# Table of gap between filled and empty levels and change in volume per atom: point defects in crystals that contain lithium

The table collects calculated gap between filled and empty levels and change in volume per atom for 9 point defects in crystals that contain lithium. The method was r2SCAN, and the program VASP 6.6.1.

| crystal | crystal structure | defect | gap between filled and empty levels (eV) | change in volume (%) |
|---|---|---|---|---|
| LiF | wurtzite | Cl-doped, cell of 36 atoms | 7.54 | 4.390 |
| LiPF6 | R-3 | Nb-doped, cell of 32 atoms | 5.46 | 7.432 |
| LiNO3 | R-3c | F-doped, cell of 30 atoms | 1.80 | 2.158 |
| LiGa2AgTe4 | I-4 | K-doped, cell of 32 atoms | 1.49 | 3.738 |
| LiZrAlPd | F-43m | Na-doped, cell of 32 atoms | 0.92 | 1.150 |
| LiNbO2 | P6_3/mmc | 12.5% Ti | 0.00 | −0.634 |
| Li4Zn4As3P | P-43m | Cu-doped, cell of 24 atoms | 0.00 | −1.347 |
| LiInSe2 | I4_1/amd | Sb-doped, cell of 32 atoms | 0.00 | 1.663 |
| Li2Mg2BiAs | P-4m2 | 25% Sn | 0.00 | −0.724 |

By and large, gap between filled and empty levels and change in volume per atom rise together in this table, with a larger gap between filled and empty levels usually meaning a larger change in volume per atom. An exception is Cl-doped LiF: its gap between filled and empty levels is larger than that of Nb-doped LiPF6 (7.54 eV against 5.46 eV), yet its change in volume per atom is smaller (4.390 % against 7.432 %). The change in volume per atom ranges from −1.347 % for Cu-doped Li4Zn4As3P to 7.432 % for Nb-doped LiPF6.